### Crystals that contain zinc: Young's modulus and transverse speed of sound

Calculations with PET-OMat-S in UPET gave the Young's modulus and transverse speed of sound shown here. The table contains 10 crystals that contain zinc.

```
crystal	structure	Young's modulus (GPa)	transverse speed of sound (km/s)
ZnCo4CuS8	F-43m	102	2.8
Zn5CdW2N8	P1	146	2.8
ZnPdO2	R-3m	135	2.7
Zn2SeS	P3m1	76	2.5
Zn3Cd2CuO6	P3m1	77	2.2
ZnIn2Se2S2	Cmm2	51	2.1
MgZn4Te2Se3	R3m	54	2.1
Ac2ZnGe	Heusler	55	1.6
ZnHg2Te3	Imm2	41	1.5
ZnCdCu4Pb2Te8	Amm2	37	1.5
```

The 3 crystals that contain tellurium have a mean transverse speed of sound of 1.7 km/s. The other crystals have a mean of 2.4 km/s. As a rule, a higher transverse speed of sound comes with a higher Young's modulus. The trend is clear but not strict. ZnIn2Se2S2 and Ac2ZnGe form an exception. The transverse speed of sound of ZnIn2Se2S2 is 2.1 km/s, against 1.6 km/s for Ac2ZnGe. The Young's modulus of ZnIn2Se2S2 is 51 GPa, which is lower than the 55 GPa of Ac2ZnGe.